### Calculated density of states near the Fermi level, change in volume per atom and distance to the site's neighbours for point defects in crystals that contain aluminium

Below you find the density of states near the Fermi level, change in volume per atom and distance to the site's neighbours for 16 point defects in crystals that contain aluminium. The numbers are calculated values. We used r2SCAN in VASP 6.6.1.

| crystal | crystal structure | defect | DOS within 0.4 eV of the Fermi level (states/eV per atom) | change in volume (%) | mean distance to neighbours (Å) |
|---|---|---|---|---|---|
| Ti2AlN | P6_3/mmc | Bi-doped, cell of 32 atoms | 0.442 | 3.97 | 2.694 |
| LaAl2Ru2B | P4/mmm | 12.5% C | 0.366 | −0.40 | 2.046 |
| Al2Cu | CdI2 type | 25% Zn | 0.294 | −1.97 | 2.721 |
| Al3InNi4 | Im-3m | Ga-doped, cell of 32 atoms | 0.446 | −1.80 | 2.449 |
| ZrAl3 | I4/mmm | In-doped, cell of 32 atoms | 0.243 | 1.21 | 2.983 |
| Al3CoNiRu | P3m1 | Pb-doped, cell of 36 atoms | 0.471 | 2.60 | 2.762 |
| AlCo2Si2 | P-3m1 | Mn-doped, cell of 30 atoms | 0.428 | 0.59 | 2.456 |
| AlInSbN | R3m | Se-doped, cell of 28 atoms | 0.168 | −1.02 | 2.566 |
| LaAl6 | P4/nbm | Ba-doped, cell of 28 atoms | 0.273 | 2.11 | 3.316 |
| AlB2 | P6/mmm | Cd-doped, cell of 24 atoms | 0.132 | 4.54 | 2.486 |
| LiAl | R-3m | 25% Mg, +2% biaxial strain in the (111) plane | 0.291 | 2.12 | 2.824 |
| V2AlC | P6_3/mmc | Nb-doped, cell of 32 atoms | 0.518 | 1.60 | 2.123 |
| NbAlMo2 | Ama2 | 25% Ti | 0.673 | −0.72 | 2.910 |
| TiAl | P4/mmm | Ga-doped, cell of 32 atoms | 0.798 | −0.24 | 2.826 |
| Al3Pt2 | P-3m1 | Ga-doped, cell of 45 atoms | 0.181 | 0.11 | 2.592 |
| Sc2Al | P6_3/mmc | Si-doped, cell of 36 atoms | 1.042 | −0.89 | 3.049 |

The highest density of states near the Fermi level belongs to Si-doped Sc2Al (1.042 states/eV per atom). The lowest density of states near the Fermi level belongs to Cd-doped AlB2 (0.132 states/eV per atom). Knowing the density of states near the Fermi level of a crystal in this table does not tell you much about its change in volume per atom. The density of states near the Fermi level of Bi-doped Ti2AlN is 0.442 states/eV per atom, that of Ga-doped Al3InNi4 is 0.446 states/eV per atom. These are close. Yet the change in volume per atom is 3.97 % for Bi-doped Ti2AlN and −1.80 % for Ga-doped Al3InNi4.